# Mean nearest-neighbour distance and effective electron mass of crystals of space group Pmm2

Below are the mean nearest-neighbour distance and effective electron mass of 8 crystals of space group Pmm2. The calculations used PBE as implemented in VASP. Unlike the other columns, the mean atomic mass is fixed by the formula alone.

```
crystal    mean nearest-neighbour distance (Å)  mean atomic mass (u)  electron mass (mₑ)
Ca2TaBiO6                                 2.06                 56.61                2.46
Zr2HfTiO8                                 2.03                 44.73                1.29
CsLaTeSe                                  3.12                119.60                0.61
Nb2O5                                     1.93                 37.97                0.58
WSnO5                                     1.88                 54.65                0.50
Sr2TiSnO6                                 2.11                 43.78                0.41
Al4Sb3P                                   2.55                 63.02                0.17
Cd4TeS3                                   2.61                 84.18                0.08
```

Compared pair by pair, the crystal whose mean nearest-neighbour distance is larger usually has the higher mean atomic mass too. Sr2TiSnO6 and WSnO5 go against this tendency. Sr2TiSnO6 has the larger mean nearest-neighbour distance (2.11 Å against 1.88 Å), yet its mean atomic mass is lower: 43.78 u against 54.65 u. The mean nearest-neighbour distance is largest for CsLaTeSe, at 3.12 Å, and smallest for WSnO5, at 1.88 Å.